## How crystals that contain yttrium differ in densities of states near the Fermi level

Here are 8 crystals that contain yttrium, with their densities of states near the Fermi level as calculated with r2SCAN+SOC using the unnamed plane-wave code. These values rest on structures that had already been relaxed with a different method, PBE. Mean atomic mass comes straight from the formula rather than from the calculations.

| crystal | structure | mean atomic mass (u) | DOS within 0.2 eV of the Fermi level (states/eV per atom) |
|---|---|---|---|
| Y3ScAu4 | Im-3m | 137.44 | 0.54 |
| Y3Mg4Sc | Im-3m | 51.11 | 1.17 |
| RbYAg8 | C2/m | 103.73 | 0.30 |
| Y3ScHg4 | Im-3m | 139.25 | 0.77 |
| Y3ScCu4 | Im-3m | 70.73 | 0.61 |
| KYAg8 | C2/m | 99.10 | 0.30 |
| YNbSi2 | Pmc2_1 | 59.50 | 0.25 |
| Y3ScRh4 | Im-3m | 90.41 | 0.43 |

Looking at density of states near the Fermi level alone, Y3Mg4Sc leads with 1.17 states/eV per atom, and YNbSi2 trails with 0.25 states/eV per atom. Knowing the density of states near the Fermi level of a crystal here says little about its mean atomic mass.